Ionisation energy, electron affinity and band gap calculated for films that contain oxygen

The following table gives the ionisation energy, electron affinity and band gap of 14 films that contain oxygen, as calculated in SIESTA with PBEsol.

| crystal | crystal structure | film | ionisation energy (eV) | electron affinity (eV) | band gap (eV) |
|---|---|---|---|---|---|
| Li9AgO5(311) | – | 14 Å, Ag at the surface | 4.6 | 3.486 | 1.12 |
| YTaO4(100) | P2_1 | 15.3 Å | 6.7 | 3.903 | 2.80 |
| Li9CuO5(311) | – | 14 Å, Cu at the surface | 3.3 | 1.046 | 2.23 |
| Na2SO4(010) | Fddd | 12.2 Å | 6.2 | 1.702 | 4.49 |
| Ba3Sc2O6(101) | I4/mmm | 8.1 Å | 3.9 | 1.069 | 2.83 |
| Ba2LaNbO6(010) | C2/m | 6.1 Å | 4.3 | 1.565 | 2.78 |
| Ta2O5(010) | Cmmm | 19.5 Å | 5.4 | 4.620 | 0.77 |
| SnO2(100) | rutile | 11.9 Å | 7.8 | 6.504 | 1.33 |
| ScGaO3(10-10) | P6_3/mmc | 11.4 Å | 4.7 | 3.322 | 1.41 |
| Li2TaNbO6(010) | Amm2 | 13.1 Å | 7.6 | 4.330 | 3.27 |
| ZrTiO4(010) | P2_1/m | 7.2 Å | 7.1 | 3.805 | 3.28 |
| ZnCdO2(11-20) | P3m1 | 13.5 Å | 5.5 | 4.902 | 0.60 |
| ZrHfO4(010) | P2_1/c | 9.8 Å | 7.5 | 3.547 | 3.98 |
| Al4GeO8(001) | C2/m | 15.1 Å | 6.7 | 4.787 | 1.94 |

The ionisation energy and the electron affinity mostly move in the same direction. A crystal with a higher ionisation energy usually also has a larger electron affinity. One exception: ZrHfO4(010) has a higher ionisation energy than ZnCdO2(11-20) (7.5 eV against 5.5 eV), while the electron affinity of ZrHfO4(010) is smaller (3.547 eV against 4.902 eV).